Table of Young's modulus, mean nearest-neighbour distance and minimum optical phonon frequency for crystals that contain tantalum

The table lists the Young's modulus, mean nearest-neighbour distance and minimum optical phonon frequency of 9 crystals that contain tantalum, calculated with SevenNet-0 in SevenNet.

| crystal | structure | Young's modulus (GPa) | mean nearest-neighbour distance (Å) | min. optical phonon at Γ (cm⁻¹) |
|---|---|---|---|---|
| TiTa2Nb2MoN6 | P-6 | 157.00 | 2.0724 | 72.4 |
| TaNb4N5 | R-3m | 120.15 | 2.1830 | 50.4 |
| TiTa2N3 | Amm2 | 387.60 | 2.2058 | 91.8 |
| Ta3Nb2C5 | C2/m | 347.15 | 2.2325 | 78.2 |
| Ta5NbC6 | C2/m | 339.50 | 2.2332 | 67.6 |
| HfTa5C6 | C2/m | 338.51 | 2.2412 | 74.1 |
| HfTa2C3 | P-3m1 | 342.50 | 2.2592 | 88.0 |
| TaNb4Ru5 | C2/m | 37.47 | 2.6812 | 31.6 |
| LiTaTe2 | P6_3/mmc | 49.35 | 2.8539 | 25.9 |

The Young's modulus is highest for TiTa2N3, at 387.60 GPa, and lowest for TaNb4Ru5, at 37.47 GPa. There is a tendency for the minimum optical phonon frequency to be higher when the Young's modulus is higher. Ta3Nb2C5 and HfTa2C3 go against this tendency. Ta3Nb2C5 has the higher Young's modulus (347.15 GPa against 342.50 GPa), yet its minimum optical phonon frequency is lower: 78.2 cm⁻¹ against 88.0 cm⁻¹. The mean Young's modulus is 341.91 GPa among the 4 crystals that contain carbon and 150.31 GPa among the rest.